Each row of the table belongs to one of 7 films with (100) faces that contain oxygen and gives minimum direct gap and surface energy, calculated with PBE in FLEUR MaX-R8.1.

| crystal | crystal structure | film | minimum direct gap (eV) | surface energy (J/m²) |
|---|---|---|---|---|
| ZnSnO3(100) | C2/m | 12.6 Å | 0.68 | 0.570 |
| CaPbO2(100) | Pmma | 7.4 Å | 1.47 | 0.329 |
| ZrO2(100) | P4_2/nmc | 16.3 Å | 3.44 | 1.083 |
| SiO2(100) | rutile | 8.5 Å | 4.57 | 0.951 |
| GeO2(100) | rutile | 20.1 Å | 1.53 | 0.764 |
| Mg2ZnO3(100) | C2/m | 19.2 Å | 2.59 | 0.742 |
| Bi2SeO2(100) | I4/mmm | 7.9 Å | 1.57 | 0.385 |

At the top of the range, SiO2(100) reaches a minimum direct gap of 4.57 eV. At the bottom stands ZnSnO3(100) with 0.68 eV. In most cases, the minimum direct gap is larger where the surface energy is higher. Against the trend, the minimum direct gap of ZnSnO3(100) (0.68 eV) is smaller than that of CaPbO2(100) (1.47 eV), even though the surface energy of ZnSnO3(100) is higher, 0.570 J/m² against 0.329 J/m².